The table lists the density of states near the Fermi level and work function of 16 films with (100) faces. All values were calculated with r2SCAN+SOC in the unnamed code. Before these calculations, the geometries were relaxed with PBEsol.

| crystal | crystal structure | film | DOS within 0.2 eV of the Fermi level (states/eV per atom) | work function (eV) |
|---|---|---|---|---|
| Pt4SiGe(100) | C2/m | 13.3 Å | 0.26 | 5.02 |
| CuAg2Sn(100) | P2_1/m | 14.6 Å | 0.27 | 4.38 |
| InSb(100) | I-4m2 | 5.8 Å | 0.36 | 4.47 |
| Pt4Si2GeSn(100) | – | 7 Å, Sn at the surface | 0.36 | 4.79 |
| W3Si4Ge2(100) | C2/m | 6.0 Å | 0.36 | 4.98 |
| TiPt4Si2Ge(100) | – | 7 Å, Ti at the surface | 0.38 | 4.33 |
| Ga2Pd4BiSb(100) | – | 7 Å, Bi at the surface | 0.41 | 4.34 |
| ThCuAgGe2(100) | – | 8 Å, Ag at the surface | 0.50 | 4.38 |
| SrRu2As2(100) | I4/mmm | 6.2 Å | 0.51 | 3.92 |
| HfVB2(100) | Pmn2_1 | 9.2 Å | 0.52 | 3.81 |
| YRu2P2(100) | I4/mmm | 6.0 Å | 0.53 | 4.17 |
| Na3Sn(100) | I4/mmm | 9.6 Å | 0.54 | 2.93 |
| ZrTiSi2(100) | Pmn2_1 | 7.4 Å | 0.54 | 3.69 |
| ThAg2SnP2O2(100) | – | 8 Å, Sn at the surface | 0.55 | 4.95 |
| ZrTaCu(100) | I4mm | 5.8 Å | 1.01 | 4.10 |
| TaMo2(100) | Fmmm | 7.9 Å | 1.06 | 3.92 |

Of all entries, TaMo2(100) shows the highest density of states near the Fermi level, 1.06 states/eV per atom. At the other end is Pt4SiGe(100), with 0.26 states/eV per atom. In most cases, where the work function is larger, the density of states near the Fermi level is lower. ThAg2SnP2O2(100) goes against this. Its work function is larger than that of TiPt4Si2Ge(100) (4.95 eV against 4.33 eV). Yet its density of states near the Fermi level is higher (0.55 states/eV per atom against 0.38 states/eV per atom).